Films with (010) faces, with calculated net spin moment per atom and surface energy

This table gives the net spin moment per atom and surface energy of 12 films with (010) faces. The values come from PBE calculations run in VASP.

| crystal | crystal structure | film | net moment per atom (μB) | surface energy (J/m²) |
|---|---|---|---|---|
| VBiN2F2(010) | Cmmm | 7.5 Å | 0.028 | 0.105 |
| VGeO4(010) | Cmmm | 9.7 Å | 0.164 | 0.361 |
| Ni2AgAu(010) | C2/m | 4.2 Å | 0.330 | 1.205 |
| TiCrO4(010) | Cmmm | 6.5 Å | 0.333 | 0.352 |
| Ti2CrN3(010) | Immm | 6.3 Å | 0.374 | 1.089 |
| Ni2Pt(010) | P2_1/m | 5.3 Å | 0.640 | 2.068 |
| ScMnAu4(010) | C2/m | 3.6 Å | 0.749 | 1.175 |
| MnZnPd4(010) | P2_1/m | 4.1 Å | 0.812 | 1.376 |
| Fe3CoNi2(010) | C2/m | 7.2 Å | 1.878 | 2.354 |
| Fe3Co2Ni(010) | Cmmm | 17.5 Å | 2.070 | 2.295 |
| Fe2CoPt(010) | Immm | 4.3 Å | 2.071 | 1.852 |
| FeCo(010) | Amm2 | 8.0 Å | 2.232 | 2.290 |

The largest net spin moment per atom in the table belongs to FeCo(010), at 2.232 μB. The smallest belongs to VBiN2F2(010), at 0.028 μB. Crystals with a higher surface energy mostly have a larger net spin moment per atom as well. This is a tendency, and exceptions occur. Against the trend, the net spin moment per atom of Ni2AgAu(010) is smaller than that of Ti2CrN3(010), at 0.330 μB against 0.374 μB. This holds although the surface energy of Ni2AgAu(010) is higher, at 1.205 J/m² against 1.089 J/m². For the 4 crystals that contain iron, the net spin moment per atom averages 2.063 μB. For all others it averages 0.429 μB.